A table of volume per atom and density for crystals that contain selenium

We calculated the volume per atom and density for 12 crystals that contain selenium, using PET-OMat-S in UPET 0.3.1, and collected the results in the table that follows. We didn't calculate the mean atomic mass. You can read it off the chemical formula.

```
crystal	structure	mean atomic mass (u)	volume per atom (Å³)	density (g/cm³)
Cd7Te3Se3S	Cm	102.8	25.816	6.6
Sc2Se3	Pnma	65.4	21.442	5.1
Co3Sn2TeSe	R3m	88.7	17.868	8.2
Cd2SeS	C2/m	84.0	22.361	6.2
ZrHf3Se8	P2/m	104.9	25.429	6.8
Zn2GaAgSe4	I-42m	78.0	24.684	5.2
NdMo6Se8	R-3	90.1	21.087	7.1
YSeF	R-3m	62.3	22.305	4.6
ZrSnSe4	Cmmm	87.6	27.809	5.2
MgCd5SeS5	P31m	68.8	26.233	4.4
Mg4TeSeS2	Imma	46.0	20.811	3.7
Mg6Te5Se	C2/m	71.9	25.708	4.6
```

There is a tendency here: where the density is higher, the mean atomic mass is usually higher too. An exception is Co3Sn2TeSe: its density is higher than that of Cd7Te3Se3S (8.2 g/cm³ against 6.6 g/cm³), yet its mean atomic mass is lower (88.7 u against 102.8 u).

So Cd7Te3Se3S has the heavier atoms and still the lower density, because its atoms take up more room, 25.816 Å³ each compared with 17.868 Å³ in Co3Sn2TeSe. If you run down the column, Co3Sn2TeSe has the highest density at 8.2 g/cm³, and Mg4TeSeS2 has the lowest at 3.7 g/cm³.